Crystals that contain bismuth: calculated density of states near the Fermi level and Fermi velocity

This table collects PW91 results for the density of states near the Fermi level and Fermi velocity of 6 crystals that contain bismuth. I performed the calculations with FLEUR. For the crystal structures, I relied on a prior relaxation performed with PBE. The mean atomic mass in the table is not a result of the calculations but follows directly from each formula.

| crystal | DOS within 0.2 eV of the Fermi level (states/eV per atom) | mean atomic mass (u) | mean Fermi velocity (×10⁵ m/s) |
|---|---|---|---|
| BiTe (rock salt) | 0.8 | 168 | 11.5 |
| BiSe (rock salt) | 0.7 | 144 | 9.4 |
| PdPtBiSb (P3m1) | 0.6 | 158 | 7.0 |
| Cr2BiP (P-6m2) | 0.5 | 86 | 3.5 |
| Zn2PbBi (Pm) | 0.4 | 137 | 9.4 |
| Ag2Bi (P6/mmm) | 0.4 | 142 | 8.5 |

In general, the mean atomic mass is higher where the density of states near the Fermi level is higher, although the trend is not strict. Compare Cr2BiP and Ag2Bi. The density of states near the Fermi level of Cr2BiP is higher (0.5 states/eV per atom against 0.4 states/eV per atom), but its mean atomic mass is lower (86 u against 142 u), contrary to the tendency.